Computed volume per atom and effective electron mass, crystals that contain aluminium

For 12 crystals that contain aluminium, the table shows volume per atom and effective electron mass. These are results of LDA calculations run in CP2K.

```
crystal               volume per atom (Å³)  electron mass (mₑ)
Sc2AlGaN4 (Cm)                       9.863                0.38
Al3Ga4N7 (R3m)                      10.777                0.24
Al2Ga3N5 (R3m)                      10.808                0.24
AlIn3N4 (Cmmm)                      11.408                0.29
Al4Se3S3 (P2/m)                     19.543                0.28
Al2Ga3P5 (R3m)                      19.836                0.35
Al2GaP3 (P3m1)                      19.910                0.33
AlAgSeS (I2_12_12_1)                21.704                0.16
Ga3AlAs4 (P-43m)                    22.234                0.05
Al2Ga3As5 (R3m)                     22.258                0.06
AlInAsP (R3m)                       23.565                0.09
Zn3Al3Sb2AsSe3 (Cm)                 24.056                0.10
```

Crystals with a larger effective electron mass mostly have a smaller volume per atom. Not every pair follows the tendency. Al2Ga3P5 has a larger effective electron mass than Al3Ga4N7 (0.35 mₑ and 0.24 mₑ), but its volume per atom is larger (19.836 Å³ and 10.777 Å³). Sc2AlGaN4 has the largest effective electron mass in the table, at 0.38 mₑ, and Ga3AlAs4 the smallest, at 0.05 mₑ.